### Computed mean nearest-neighbour distance, electronic permittivity, maximum zone-centre phonon frequency without LO shift and static permittivity of crystals that contain magnesium

Here 8 crystals that contain magnesium appear with their mean nearest-neighbour distance, electronic permittivity, maximum zone-centre phonon frequency without LO shift and static permittivity, each computed with PBEsol using Quantum ESPRESSO.

```
crystal,mean nearest-neighbour distance (Å),electronic relative permittivity,"max. phonon at Γ, no LO shift (cm⁻¹)",static relative permittivity
MgPbSeS (P3m1),2.574,6.3,320.4,9.90
Mg3ZnS4 (Cmmm),2.555,6.4,349.8,22.65
Mg2BrCl3 (P-6m2),2.442,2.9,344.1,7.86
MgZnSeS (P3m1),2.417,5.6,347.9,8.43
MgZnO2 (Pm),1.968,3.9,594.5,7.62
MgAl2GeN4 (I-4),1.909,4.9,713.7,8.80
MgF2 (P3_121),1.868,1.5,620.2,3.02
Mg2SiGeN4 (I-4),1.855,4.8,808.1,9.15
```

- In most pairs of crystals, the one with the higher maximum zone-centre phonon frequency without LO shift has the smaller mean nearest-neighbour distance.
- Mg3ZnS4 breaks the pattern relative to Mg2BrCl3. Its maximum zone-centre phonon frequency without LO shift is higher (349.8 cm⁻¹ against 344.1 cm⁻¹), and still its mean nearest-neighbour distance is larger (2.555 Å against 2.442 Å).
- MgPbSeS has the largest mean nearest-neighbour distance in the table, 2.574 Å, and Mg2SiGeN4 the smallest, 1.855 Å.

We cannot tell from such calculations whether each of these crystals can be made, and some exist only on paper.